## Elastic constant C11, elastic constant C12, elastic constant C33 and minimum optical phonon frequency, computed for crystals of three elements

Listed here are 13 crystals of three elements with their elastic constant C11, elastic constant C12, elastic constant C33 and minimum optical phonon frequency. The values come from calculations with PBEsol, run in VASP 6.6.1.

<table>
<tr><th>crystal</th><th>structure</th><th>C11 (GPa)</th><th>C12 (GPa)</th><th>C33 (GPa)</th><th>min. optical phonon at Γ (cm⁻¹)</th></tr>
<tr><td>In3IBr2</td><td>P-6m2</td><td>18.88</td><td>15.46</td><td>36</td><td>37.2</td></tr>
<tr><td>KHBr2</td><td>I4/mcm</td><td>26.24</td><td>13.67</td><td>17</td><td>36.9</td></tr>
<tr><td>K4SeS</td><td>R-3m</td><td>30.54</td><td>12.38</td><td>30</td><td>60.2</td></tr>
<tr><td>NaSnSb</td><td>P4/nmm</td><td>39.41</td><td>21.73</td><td>33</td><td>45.6</td></tr>
<tr><td>Cd3Se2S</td><td>I-4m2</td><td>82.45</td><td>34.88</td><td>67</td><td>39.7</td></tr>
<tr><td>InHgO</td><td>P4/mmm</td><td>92.25</td><td>75.99</td><td>70</td><td>-118.0</td></tr>
<tr><td>InCuAg2</td><td>I4/mmm</td><td>118.15</td><td>119.87</td><td>130</td><td>86.3</td></tr>
<tr><td>GaBiO3</td><td>P6_3/mmc</td><td>184.40</td><td>124.07</td><td>216</td><td>51.3</td></tr>
<tr><td>Ti2TaAl5</td><td>P4/mmm</td><td>197.02</td><td>112.82</td><td>219</td><td>104.5</td></tr>
<tr><td>CuAsN2</td><td>I-42d</td><td>221.80</td><td>143.56</td><td>237</td><td>94.5</td></tr>
<tr><td>Al3Ni2Ru</td><td>P4/mmm</td><td>270.56</td><td>149.55</td><td>321</td><td>133.2</td></tr>
<tr><td>NbNi2Si2</td><td>I4/mmm</td><td>282.77</td><td>166.49</td><td>332</td><td>162.1</td></tr>
<tr><td>NbWC</td><td>P4/nmm</td><td>476.76</td><td>190.40</td><td>552</td><td>109.2</td></tr>
</table>

NbNi2Si2 shows the highest minimum optical phonon frequency in the table (162.1 cm⁻¹), while InHgO shows the lowest (-118.0 cm⁻¹). In most cases, a crystal whose elastic constant C11 is higher also has a higher minimum optical phonon frequency.

Against the trend, InHgO combines a higher elastic constant C11 than K4SeS (92.25 GPa versus 30.54 GPa) with a lower minimum optical phonon frequency (-118.0 cm⁻¹ versus 60.2 cm⁻¹). A mean minimum optical phonon frequency of 1.8 cm⁻¹ holds for the 3 crystals that contain indium. For the remaining crystals it is 83.7 cm⁻¹. By convention, imaginary phonon frequencies are listed in the table as negative numbers. Any such value indicates that the structure is unstable in this form.